## A table of maximum atomic spin moments for crystals of two elements

Using LDA in FLEUR MaX-R8.1, we calculated the maximum atomic spin moments of 10 crystals of two elements, and the results are listed below. The structures used here had been relaxed beforehand with a different method, PBEsol. The mean atomic mass is not a calculated result. It follows directly from the formula.

| crystal | structure | max. spin moment of an atom (μB) | mean atomic mass (u) |
|---|---|---|---|
| FeRh | CsCl type | 3.01 | 79 |
| V3Al | Pm-3n | 0.00 | 45 |
| NiCu | Pmmn | 0.17 | 61 |
| MnTe2 | Pa-3 | 2.63 | 103 |
| TiCo | P4/nmm | 0.73 | 53 |
| NdPt3 | Cu3Au type | 2.84 | 182 |
| Fe3Ni | C2/m | 1.87 | 57 |
| YCo3 | R-3m | 1.07 | 66 |
| GdCd | CsCl type | 7.05 | 135 |
| VGe3 | Pm-3n | 1.27 | 67 |

The table spans maximum atomic spin moment values from 0.00 μB for V3Al up to 7.05 μB for GdCd. In most cases, the crystals with a higher mean atomic mass also show a larger maximum atomic spin moment. Counterexample: YCo3, mean atomic mass 66 u, maximum atomic spin moment 1.07 μB, against Fe3Ni, mean atomic mass 57 u, maximum atomic spin moment 1.87 μB. The mean atomic mass is higher for YCo3, the maximum atomic spin moment smaller.